**Crystals that contain gallium: mean nearest-neighbour distance, density and formation energy**

This entry collects 21 crystals that contain gallium. For each one I list the mean nearest-neighbour distance, density and formation energy, calculated in UPET at the PET-MAD-S 1.6+D3(BJ) level.

```
crystal             mean nearest-neighbour distance (Å)  density (g/cm³)  formation energy (eV/atom)
Sc3GaN4 (P-6m2)                                    2.10              4.3                       -1.70
YGaN2 (P3m1)                                       2.02              5.3                       -1.07
Sc2GaInB2N6 (C2)                                   1.70              4.8                       -0.86
YGa2N3 (P-3m1)                                     2.19              6.8                       -0.77
AgGaS2 (I-42d)                                     2.34              4.7                       -0.69
Al5GaP6 (Pm)                                       2.36              2.7                       -0.69
ScGa2InN4 (R3m)                                    2.17              7.0                       -0.68
Ga8Te3Se3S2 (Pm)                                   2.45              5.0                       -0.60
GaIn3TeSe3 (Pm)                                    2.60              5.5                       -0.59
GaInTeSe (R3m)                                     2.63              5.5                       -0.55
Al3Ga2As5 (I-4m2)                                  2.44              4.4                       -0.53
AlGa3As3P (R3m)                                    2.41              4.7                       -0.49
Ga2PN (Pmc2_1)                                     2.07              5.0                       -0.44
Ga3InAs4 (P3m1)                                    2.46              5.4                       -0.39
GaIn5As6 (P-4m2)                                   2.59              5.6                       -0.37
Ga8P5N3 (I-4m2)                                    2.11              4.8                       -0.37
Ga3SbAsP (Cm)                                      2.42              5.2                       -0.36
Ga2CuAgTe3Se (P1)                                  2.51              5.9                       -0.32
GaSbTeSe2 (R3m)                                    2.76              6.1                       -0.31
Ga2In2Sb3P (C2)                                    2.53              5.5                       -0.23
Al2GaIn2Sb5 (Imm2)                                 2.68              5.2                       -0.20
```

Where the formation energy is higher, the mean nearest-neighbour distance is usually larger too. The rule is not strict. Ga8P5N3 and Ga8Te3Se3S2 do not fit the trend: formation energy -0.37 eV/atom against -0.60 eV/atom, yet mean nearest-neighbour distance 2.11 Å against 2.45 Å, so the mean nearest-neighbour distance of Ga8P5N3 is smaller. There is one more case of this kind. Although the formation energy of Ga3SbAsP (-0.36 eV/atom) is higher than that of GaIn3TeSe3 (-0.59 eV/atom), the mean nearest-neighbour distance of Ga3SbAsP is smaller, 2.42 Å compared with 2.60 Å for GaIn3TeSe3. The mean nearest-neighbour distance runs from 1.70 Å for Sc2GaInB2N6 up to 2.76 Å for GaSbTeSe2.